## Density of states near the Fermi level and Fermi velocity of crystals of three elements

For 12 crystals of three elements, density of states near the Fermi level and Fermi velocity were calculated with rSCAN using VASP. The results are tabulated below. All structures had been relaxed with r2SCAN before these calculations. Mean atomic masses are taken from the formulas, not from the calculations.

```
crystal  structure  DOS within 0.2 eV of the Fermi level (states/eV per atom)  mean Fermi velocity (×10⁵ m/s)  mean atomic mass (u)
ZrNbFe2       Amm2                                                        1.0                           2.475                    74
ZrTiN2        R-3m                                                        0.4                           6.744                    42
TaNbSi2       R-3m                                                        0.6                           5.199                    83
Ga2TeS      P4/mmm                                                        0.3                           9.313                    75
HgZnTe2       R-3m                                                        0.6                           5.972                   130
TaNbC2       P-6m2                                                        0.4                           6.270                    74
SrGaCu2       R-3m                                                        0.4                           6.650                    71
TiCu2Mo       P4mm                                                        1.0                           2.114                    68
ZrTiN2      P4/mmm                                                        0.4                           7.230                    42
TaWC2         Pmm2                                                        0.6                           3.749                    97
VMoN2        P-3m1                                                        0.5                           4.909                    44
GaAlSb2         Cm                                                        0.4                           9.725                    85
```

In most cases, the Fermi velocity decreases as the density of states near the Fermi level increases. The trend does not hold for HgZnTe2 and VMoN2. With 0.6 states/eV per atom against 0.5 states/eV per atom, the density of states near the Fermi level of HgZnTe2 is higher, while its Fermi velocity, 5.972 ×10⁵ m/s against 4.909 ×10⁵ m/s, is higher. The mean Fermi velocity is 8.563 ×10⁵ m/s for the 3 crystals that contain gallium and 4.962 ×10⁵ m/s for the remainder. The Fermi velocity ranges from 2.114 ×10⁵ m/s for TiCu2Mo to 9.725 ×10⁵ m/s for GaAlSb2.